The table lists the density, Young's modulus, Debye temperature and elastic constant C33 of 12 crystals of three elements, calculated with SevenNet-l3i5 in SevenNet.

```
crystal           density (g/cm³)  Young's modulus (GPa)  elastic Debye temperature (K)  C33 (GPa)
La2ScO2 (I4/mmm)              4.2                     46                            225      38.14
Ca3La3Pb2 (R-3m)              5.9                     35                            156      53.87
Zn5Te4Se (I-4m2)              5.4                     53                            211      61.59
LaAl2B (P6_222)               4.5                     49                            250      68.96
Zn2TeSe (P3m1)                5.2                     53                            218      94.73
Sc6GaTe2 (P-62m)              4.8                     65                            264     104.54
AgAu2Sb (P-6m2)              12.8                     21                             93     130.91
Mg3SiO5 (P4/nmm)              3.1                    185                            727     196.63
Co4SiGe3 (R3)                 8.3                    150                            379     278.79
Ti3TaCo8 (R3m)                8.9                    179                            395     304.52
VAl3O6 (R-3)                  4.1                    270                            798     374.87
ZrW3C4 (R-3m)                13.0                    172                            329     384.51
```

Of the crystals listed, VAl3O6 has the highest Young's modulus, at 270 GPa, and AgAu2Sb the lowest, at 21 GPa. A higher Young's modulus mostly goes with a higher Debye temperature. The tendency does not hold for Zn5Te4Se compared with La2ScO2. With Young's modulus values of 53 GPa and 46 GPa, their Debye temperatures are 211 K and 225 K, so the Debye temperature of Zn5Te4Se is lower. Averaged over the 3 crystals that contain lanthanum, the Young's modulus is 43 GPa. For the remaining crystals the average is 128 GPa.